### Density of states near the Fermi level, maximum atomic spin moment and degree of spin polarisation near the Fermi level of crystals that contain ruthenium: calculated values

The following table gives calculated values of the density of states near the Fermi level, maximum atomic spin moment and degree of spin polarisation near the Fermi level for 18 crystals that contain ruthenium. All calculations were carried out with r2SCAN in VASP 6.6.1. The calculations started from structures that had already been relaxed with PBE.

```
crystal           structure  DOS within 0.2 eV of the Fermi level (states/eV per atom)  max. spin moment of an atom (μB)  degree of spin polarisation (%)
Ru2Ge3               I4/mmm                                                       0.40                              0.67                             30.7
NiPt2Ru              P4/mmm                                                       1.07                              1.17                             30.0
Sr2NbRuO6              I4/m                                                       0.32                              0.82                             99.9
Al2Cu3Ru3              R-3m                                                       0.47                              1.63                             12.8
TiCoCuRu               P4mm                                                       0.89                              1.54                             59.7
SrRuNO2              P4/mmm                                                       0.42                              0.62                             39.8
FeRuBi2O6              C2/m                                                       0.36                              3.94                             84.4
BaSrRu2O6              Imm2                                                       0.27                              1.44                             77.9
SrRuO3               I4/mcm                                                       0.27                              1.48                             79.8
CoAg2Ru             Heusler                                                       0.94                              2.15                             71.7
La2AlRuO6              I4/m                                                       0.38                              0.76                             99.7
Au4Ru                  R-3m                                                       0.49                              1.47                             22.9
Co3Ru            Cu3Au type                                                       0.82                              1.93                             37.4
CoIrRu                 Imm2                                                       1.04                              1.64                             21.6
RuPbO3     cubic perovskite                                                       0.27                              1.58                             53.7
CoRu3Si4                 Pm                                                       0.55                              0.92                             25.4
RuSnPb2O6            P4/mmm                                                       0.22                              1.46                             87.8
RuBC                  P-6m2                                                       0.45                              1.35                             28.9
```

The values of the maximum atomic spin moment spanned the range between SrRuNO2, with 0.62 μB, and FeRuBi2O6, with 3.94 μB. In this table, knowing the maximum atomic spin moment of a crystal said little about its density of states near the Fermi level.